**Calculated surface energy and mean nearest-neighbour distance of films that contain phosphorus**

Below, 13 films that contain phosphorus are listed together with their surface energy and mean nearest-neighbour distance. All values were computed in UPET with PET-OMat-S.

| crystal | crystal structure | film | surface energy (J/m²) | mean nearest-neighbour distance (Å) |
|---|---|---|---|---|
| ScP(110) | rock salt | 7.4 Å | 1.5 | 2.57 |
| GaBP2(11-20) | R3m | 5.3 Å | 0.7 | 2.04 |
| GaAlP2(010) | Pmc2_1 | 13.4 Å | 0.6 | 2.35 |
| NbP(110) | I4_1md | 5.9 Å | 2.1 | 2.48 |
| Sc2BiP(11-20) | P6_3/mmc | 5.7 Å | 1.1 | 2.65 |
| Al2GaP3(11-20) | P3m1 | 9.7 Å | 0.8 | 2.36 |
| Na2InCuP2(001) | P-4m2 | 21.3 Å | 0.2 | 2.74 |
| Nb2AsP(010) | Imm2 | 10.1 Å | 2.4 | 2.54 |
| ZrCoP2(100) | P4/nmm | 7.2 Å | 1.6 | 2.38 |
| GaP(10-10) | wurtzite | 6.6 Å | 0.6 | 2.32 |
| LaP(001) | rock salt | 9.1 Å | 0.6 | 2.96 |
| Ga2InAsP2(100) | Imm2 | 8.1 Å | 0.6 | 2.42 |
| Ni3P2Cl2(010) | C2/m | 6.3 Å | 0.4 | 2.18 |

Within this set, the mean nearest-neighbour distance gives no useful indication of the surface energy.